# Computed density and volume per atom for crystals of space group P-6

This table covers 9 crystals of space group P-6. For each crystal it gives the density and volume per atom. The values come from calculations with PBEsol in Quantum ESPRESSO.

| crystal | density (g/cm³) | volume per atom (Å³) |
|---|---|---|
| La2Br3Cl3 | 4.7 | 27.82 |
| TiNbN2 | 6.5 | 10.83 |
| ZrCrN2 | 6.7 | 10.55 |
| ZrMoN2 | 7.8 | 11.50 |
| TiTa2Nb2MoN6 | 9.9 | 10.89 |
| ZrTaN2 | 10.3 | 12.09 |
| ZrWN2 | 10.9 | 11.53 |
| TaRuN2 | 11.8 | 10.89 |
| Ta4NbVN6 | 12.1 | 10.87 |

No crystal in the table has a volume per atom above that of La2Br3Cl3, which is 27.82 Å³. No crystal has one below that of ZrCrN2, which is 10.55 Å³. Sort the crystals by density. The volume per atom then follows no clear trend. To get the density, divide the mean atomic mass by the volume per atom. Take the mass in u and the volume in Å³. The factor 1.6605 then converts the result to g/cm³. The series ZrCrN2 10.55 Å³, ZrMoN2 11.50 Å³, ZrWN2 11.53 Å³ replaces one element by the next one down the group. Each step raises the volume per atom.